## Calculated volume per atom and density for crystals of space group P4/nmm

Calculated values of volume per atom and density are given for 9 crystals of space group P4/nmm. The calculations used r2SCAN in VASP. The mean atomic mass is fixed by the formula and does not depend on the calculations.

| crystal | volume per atom (Å³) | mean atomic mass (u) | density (g/cm³) |
|---|---|---|---|
| MgTlBi | 31.17 | 145.89 | 7.8 |
| ZnHgSb | 25.94 | 129.24 | 8.3 |
| TiHg | 18.84 | 124.23 | 11.0 |
| PdWGe | 16.08 | 120.96 | 12.5 |
| PbBrCl | 30.09 | 107.52 | 5.9 |
| Ge2SeS | 22.45 | 64.07 | 4.7 |
| SrAgHS | 18.62 | 57.14 | 5.1 |
| NaAgO | 14.53 | 48.95 | 5.6 |
| BaSrZrTiO6 | 13.42 | 46.00 | 5.7 |

The volume per atom and the mean atomic mass broadly move together: crystals with a larger volume per atom generally have a higher mean atomic mass. For PbBrCl and TiHg the order is different: PbBrCl has the larger volume per atom (30.09 Å³ versus 18.84 Å³), while its mean atomic mass (107.52 u) is lower than that of TiHg (124.23 u). The volume per atom of MgTlBi is the largest in the table, at 31.17 Å³, and that of BaSrZrTiO6 the smallest, at 13.42 Å³.